Here we have calculated the defect formation energy and outward shift of the neighbours for 7 point defects in crystals that contain scandium, using r2SCAN as the method and the unnamed code as the program, and collected the results in a table.

```
crystal      crystal structure                                      defect  defect formation energy (eV)  mean outward shift of neighbours (Å)
Ba2ScPbO6                Fm-3m         Sc-on-Ba antisite, cell of 30 atoms                        -1.992                                -0.087
Sc2GaInO6                   R3  Sc vacancy (site 1 of 2), cell of 39 atoms                        14.075                                 0.197
ScNiSb            half-Heusler         Sc-on-Ni antisite, cell of 24 atoms                         4.601                                 0.168
Y3Sc2Al3O12              Ia-3d          Y-on-Sc antisite, cell of 80 atoms                         0.662                                 0.111
Sc4InN3               P6_3/mmc         Sc-on-In antisite, cell of 48 atoms                         1.678                                 0.034
MgSc                 CsCl type         Sc-on-Mg antisite, cell of 32 atoms                         0.640                                 0.035
ScRh                 CsCl type         Rh-on-Sc antisite, cell of 32 atoms                         0.166                                 0.048
```

Reading down the column, we find that the outward shift of the neighbours is largest for the Sc vacancy in Sc2GaInO6, at 0.197 Å, and smallest for the Sc-on-Ba antisite in Ba2ScPbO6, at -0.087 Å. There is a clear trend between the outward shift of the neighbours and the defect formation energy. On the whole, the crystals with a larger outward shift of the neighbours also show a higher defect formation energy. We should not expect the rule to hold for every pair. For the Rh-on-Sc antisite in ScRh and the Sc-on-In antisite in Sc4InN3, the outward shift of the neighbours values are 0.048 Å and 0.034 Å, so the Rh-on-Sc antisite in ScRh has the larger one, but the defect formation energy values are 0.166 eV and 1.678 eV, and the defect formation energy of the Rh-on-Sc antisite in ScRh is lower. We treat every defect as neutral, and the energies assume that atoms are exchanged with the pure elements.